Crystals of space group Pm-3m: mean nearest-neighbour distance, bulk modulus and Poisson's ratio

Each row is one of 11 crystals of space group Pm-3m, with its calculated mean nearest-neighbour distance, bulk modulus and Poisson's ratio. The method was PET-OMAD-S, and the program was UPET.

\begin{tabular}{lrrr}
\hline
crystal & mean nearest-neighbour distance (Å) & bulk modulus (GPa) & Poisson's ratio \\
\hline
Y3InC & 2.634 & 78.7 & 0.19 \\
Na4H3Cl & 2.590 & 23.6 & 0.22 \\
ScZr3N4 & 2.264 & 237.3 & 0.23 \\
Sn3PbTe4 & 3.163 & 42.1 & 0.28 \\
NbO & 2.097 & 236.4 & 0.29 \\
CsRb3Br4 & 3.474 & 13.9 & 0.29 \\
LuRh3B & 2.233 & 187.4 & 0.33 \\
Ti3AlGe & 2.509 & 92.3 & 0.34 \\
Ti3InGe & 2.528 & 96.5 & 0.37 \\
KAg3Cl4 & 2.810 & 42.5 & 0.39 \\
La4Te3S & 3.125 & 68.7 & 0.39 \\
\hline
\end{tabular}

Crystals with a larger mean nearest-neighbour distance tend to have a lower bulk modulus. One exception is La4Te3S. Its mean nearest-neighbour distance is larger than that of Na4H3Cl, 3.125 Å against 2.590 Å. Yet its bulk modulus is higher, 68.7 GPa against 23.6 GPa. No crystal in the table exceeds ScZr3N4 in bulk modulus, at 237.3 GPa. None falls below CsRb3Br4, at 13.9 GPa.